Results for crystals that contain selenium: density and volume per atom

This table collects density and volume per atom for 9 crystals that contain selenium, all obtained from CHGNet 0.3.0 calculations in the chgnet package.

```
crystal	structure	density (g/cm³)	volume per atom (Å³)
BaSe	rock salt	4.883	36.775
Ag2Se	Pn-3m	5.165	31.581
Pb4Se3S	Pm-3m	7.773	29.314
Zn5Te4Se	Cm	5.355	28.414
ZnCdSe2	R3m	5.240	26.601
ZnCdSe2	P-4m2	5.244	26.578
Ge2SnTeSe2	P3m1	5.759	26.406
GeSnSe2	Cm	5.522	26.256
TbSe	rock salt	8.075	24.459
```

The extremes of density are 8.075 g/cm³ for TbSe and 4.883 g/cm³ for BaSe. Crystals with a larger volume per atom mostly have a lower density. The tendency does not hold for Pb4Se3S and ZnCdSe2 (P-4m2). Although Pb4Se3S has the larger volume per atom, 29.314 Å³ against 26.578 Å³, its density of 7.773 g/cm³ is higher than the 5.244 g/cm³ of ZnCdSe2 (P-4m2). Although the atoms of Pb4Se3S take up more room than those of ZnCdSe2 (P-4m2), Pb4Se3S has the higher density. Its mean atomic mass is 137.2 u, against 83.9 u for ZnCdSe2 (P-4m2). Since density is mean atomic mass divided by volume per atom, this mass difference accounts for the result.